### Density and elastic constant C44 across crystals of four elements

The table below has 11 crystals of four elements in it. The columns are density and elastic constant C44. None of it is measured. It all comes from PBEsol runs in the unnamed code.

| crystal | structure | density (g/cm³) | C44 (GPa) |
|---|---|---|---|
| Ti3Ta3Al2C4 | P-3m1 | 8.58 | 156.28 |
| Mg3ZnSn2O8 | R-3m | 5.26 | 52.49 |
| TaNb4C2N3 | P-6m2 | 9.43 | 158.70 |
| Ba2InSbO6 | P4/mmm | 7.04 | 68.00 |
| ZrAlWC | P6_3mc | 8.88 | 137.73 |
| Zr2TaNbN4 | P-6m2 | 9.63 | 148.74 |
| Na2CuPS4 | I-4 | 2.73 | 19.49 |
| Cd2SiGeP4 | I-4 | 4.34 | 51.67 |
| InAgHg2Te4 | I-42m | 6.98 | 20.46 |
| AlGa2In3As6 | P3m1 | 5.23 | 25.30 |
| Lu2CdSiO6 | R-3 | 8.50 | 43.88 |

For the density, the two ends are Zr2TaNbN4 at 9.63 g/cm³ and Na2CuPS4 at 2.73 g/cm³. Now compare the density with the elastic constant C44. A higher density mostly comes with a higher elastic constant C44. Here's an exception. The density of InAgHg2Te4, 6.98 g/cm³, is higher than the 4.34 g/cm³ of Cd2SiGeP4. Even so, the elastic constant C44 of InAgHg2Te4 is lower: 20.46 GPa, where Cd2SiGeP4 has 51.67 GPa. Same thing with Lu2CdSiO6 and Mg3ZnSn2O8. Look at density first. Lu2CdSiO6 is at 8.50 g/cm³ and Mg3ZnSn2O8 is at 5.26 g/cm³, so Lu2CdSiO6 has the higher density. Now elastic constant C44. Lu2CdSiO6 is at 43.88 GPa and Mg3ZnSn2O8 is at 52.49 GPa. So the elastic constant C44 of Lu2CdSiO6 is lower.